The table covers 9 crystals that contain indium. For each one it lists the elastic constant C12, mean nearest-neighbour distance, formation energy and elastic constant C13, as calculated in VASP with PBEsol.

```
crystal             C12 (GPa)  mean nearest-neighbour distance (Å)  formation energy (eV/atom)  C13 (GPa)
ScInO3 (P3m1)             161                                 2.11                     −2.5397      100.4
InSiCN (P3m1)              97                                 1.90                     −0.1151       80.5
Sr2InSbO6 (P4/mmm)         79                                 2.15                     −2.1704       69.4
Ga2InAs3 (I-4m2)           26                                 2.49                     −0.2549       47.0
In2SbP (P-4m2)             26                                 2.64                     −0.0873       41.0
AlGaIn4P6 (P3m1)           50                                 2.45                     −0.2635       38.2
Al3GaInSb5 (R3m)           32                                 2.68                     −0.0902       27.8
Li3In (I4/mmm)             28                                 2.92                     −0.2520       24.8
NaIn2TlC2 (P-6m2)          77                                 2.50                      0.8534       17.9
```

A higher elastic constant C12 usually goes with a smaller mean nearest-neighbour distance in this table. This is a tendency, and it has exceptions. The tendency does not hold everywhere. Take Al3GaInSb5 and Ga2InAs3: Al3GaInSb5 has the higher elastic constant C12, 32 GPa against 26 GPa, but its mean nearest-neighbour distance of 2.68 Å is larger than the 2.49 Å of Ga2InAs3.